# Calculated work function and density of states near the Fermi level of films with (010) faces

For 9 films with (010) faces, work function and density of states near the Fermi level were computed at the LDA level using GPAW 26.7.0 and are summarized in the table. Geometries were taken from a preceding PBEsol relaxation.

```
crystal         crystal structure                    film  work function (eV)  DOS within 0.2 eV of the Fermi level (states/eV per atom)
ReWMo(010)                      –  9 Å, Re at the surface                5.16                                                       0.95
HfWO4(010)                   Cmmm                   6.9 Å                4.32                                                       0.73
W3Si4Ge2(010)                Fmm2                   6.9 Å                4.58                                                       0.72
TiWO4(010)                   Cmmm                  13.7 Å                5.15                                                       0.62
TaNbB2(010)                  Amm2                   8.2 Å                4.37                                                       0.59
HfTi3N4(010)                 C2/m                   7.6 Å                3.50                                                       0.55
Pt3TeSe4S(010)                 Cm                   5.7 Å                5.61                                                       0.45
NiAs2(010)                   Pnnm                  14.4 Å                5.08                                                       0.43
NiPdSi2(010)               Pmn2_1                  16.1 Å                5.02                                                       0.40
```

The density of states near the Fermi level ranges from 0.40 states/eV per atom for NiPdSi2(010) to 0.95 states/eV per atom for ReWMo(010). Within this table, density of states near the Fermi level does not follow work function in any evident way. For the subset of 4 crystals that contain tungsten, the mean density of states near the Fermi level is 0.76 states/eV per atom. For the remaining crystals it is 0.48 states/eV per atom. ReWMo(010) and TiWO4(010) have nearly equal work function (5.16 eV and 5.15 eV) but clearly different density of states near the Fermi level (0.95 states/eV per atom and 0.62 states/eV per atom).